**Calculated surface energy and mean nearest-neighbour distance of films that contain iron**

Using UPET at the PET-OMat-S level, I obtained the surface energy and mean nearest-neighbour distance for 16 films that contain iron, as tabulated below.

\begin{tabular}{lrrrr}
\hline
crystal & crystal structure & film & surface energy (J/m²) & mean nearest-neighbour distance (Å) \\
\hline
FeCoPt2(110) & Pmmm & 4.3 Å & 1.638 & 2.572 \\
FeRh(110) & CsCl type & 8.4 Å & 1.919 & 2.558 \\
FeNiTe2(11-20) & P-3m1 & 3.9 Å & 0.141 & 2.537 \\
Fe3Ge(0001) & P6\_3/mmc & 6.2 Å & 1.596 & 2.518 \\
FePd(11-20) & R-3m & 5.3 Å & 1.731 & 2.515 \\
Fe2Ni9Pt(0001) & P-3m1 & 6.2 Å & 2.215 & 2.510 \\
Fe5Ni4Pt(110) & P4/mmm & 5.4 Å & 2.337 & 2.484 \\
FeCo5(001) & P2/m & 6.0 Å & 2.121 & 2.471 \\
FeCoNi(100) & C2/m & 6.0 Å & 2.001 & 2.469 \\
Ti4CrFe2Ni(11-20) & R3m & 6.3 Å & 2.135 & 2.465 \\
FeNi4(100) & C2/m & 10.7 Å & 2.431 & 2.441 \\
Fe2Co(010) & Fmmm & 7.9 Å & 2.390 & 2.425 \\
LaFe2P2(101) & I4/mmm & 7.1 Å & 1.563 & 2.362 \\
Fe3Ni2(110) & C2/m & 7.5 Å & 2.455 & 2.361 \\
AlFe2B2(100) & Cmmm & 7.2 Å & 2.823 & 1.991 \\
FeNiB2(010) & Pmc2\_1 & 3.9 Å & 2.310 & 1.869 \\
\hline
\end{tabular}

Across the table, the surface energy and the mean nearest-neighbour distance broadly move in opposite directions. Compare Fe2Ni9Pt(0001) and LaFe2P2(101). The surface energy of Fe2Ni9Pt(0001) is higher (2.215 J/m² against 1.563 J/m²), but its mean nearest-neighbour distance is larger (2.510 Å against 2.362 Å), contrary to the tendency. I find a similar surface energy for Fe5Ni4Pt(110) and FeNiB2(010), 2.337 J/m² against 2.310 J/m², while the mean nearest-neighbour distance separates them clearly, 2.484 Å against 1.869 Å.